**Change in volume per atom and distance to the site's neighbours computed for point defects in crystals that contain antimony**

Listed below are the change in volume per atom and distance to the site's neighbours of 8 point defects in crystals that contain antimony. All values were calculated with PBEsol using VASP.

| crystal | crystal structure | defect | change in volume (%) | mean distance to neighbours (Å) |
|---|---|---|---|---|
| Au5Sb | R32 | Sn-doped, cell of 24 atoms | -0.5 | 2.939 |
| GaInSbP | Pm | Pb-doped, cell of 32 atoms | 1.1 | 2.800 |
| SrCuSb | P6_3/mmc | 25% Lu | -5.4 | 3.034 |
| AlGaIn2Sb4 | P-4m2 | Si-doped, cell of 32 atoms | 0.4 | 2.644 |
| Sb | C2/m | 12.5% Ge, +0.75% biaxial strain in the (11-20) plane | -3.4 | 3.044 |
| In3SbAs2 | P3m1 | Sn-doped, cell of 24 atoms | -0.2 | 2.769 |
| Pt4SbP7 | R3 | 14.3% Sn | 5.5 | 2.569 |
| In3SbP2 | P3m1 | Te-doped, +2% biaxial strain in the (0001) plane, cell of 24 atoms | 0.5 | 2.885 |

A tendency is seen for the change in volume per atom to be smaller in crystals whose distance to the site's neighbours is larger. Pb-doped GaInSbP does not follow this tendency. Compared with Si-doped AlGaIn2Sb4, it has the larger distance to the site's neighbours (2.800 Å against 2.644 Å), but the larger change in volume per atom (1.1 % against 0.4 %). Among the crystals listed, the distance to the site's neighbours is largest for Sb with 12.5% Ge at 3.044 Å and smallest for Pt4SbP7 with 14.3% Sn at 2.569 Å.